Calculated mean nearest-neighbour distance, effective hole mass and minimum direct gap of crystals of four elements

Below are 12 crystals of four elements with their mean nearest-neighbour distance, effective hole mass and minimum direct gap. The values come from PBEsol calculations in the unnamed code.

| crystal | structure | mean nearest-neighbour distance (Å) | hole mass (mₑ) | minimum direct gap (eV) |
|---|---|---|---|---|
| K2BrClO6 | R3m | 1.840 | 1.976 | 4.318 |
| KScHf2O6 | Amm2 | 2.081 | 1.793 | 3.773 |
| Mg2ZnCdS4 | P3m1 | 2.409 | 0.571 | 1.921 |
| Mg3Zn3SeS5 | P3m1 | 2.367 | 0.424 | 1.814 |
| Zn2AlInO5 | P6_3/mmc | 1.947 | 1.253 | 1.573 |
| MgCd2Se2S | Cmc2_1 | 2.515 | 0.381 | 1.367 |
| Li2VBiO6 | R3 | 1.918 | 1.476 | 1.247 |
| Na2In3AgS6 | C2/m | 2.655 | 0.460 | 0.835 |
| Ga3In4AsP6 | Cm | 2.428 | 0.133 | 0.733 |
| Mg2Zn5Te6S | R3m | 2.592 | 0.240 | 0.717 |
| ZnCdHgS3 | Imm2 | 2.431 | 0.213 | 0.600 |
| Ga2CuPS2 | I-4m2 | 2.297 | 0.268 | 0.415 |

- The largest mean nearest-neighbour distance belongs to Na2In3AgS6 (2.655 Å) and the smallest to K2BrClO6 (1.840 Å).
- Crystals with a larger mean nearest-neighbour distance mostly have a smaller effective hole mass.
- The tendency does not hold for Na2In3AgS6 and Ga3In4AsP6. Although Na2In3AgS6 has the larger mean nearest-neighbour distance of the two (2.655 Å, 2.428 Å), its effective hole mass of 0.460 mₑ is larger than the 0.133 mₑ of Ga3In4AsP6.
- The tendency also fails for Mg2ZnCdS4 and Ga2CuPS2. Although Mg2ZnCdS4 has the larger mean nearest-neighbour distance of the two (2.409 Å, against 2.297 Å for Ga2CuPS2), its effective hole mass is larger: 0.571 mₑ as opposed to 0.268 mₑ.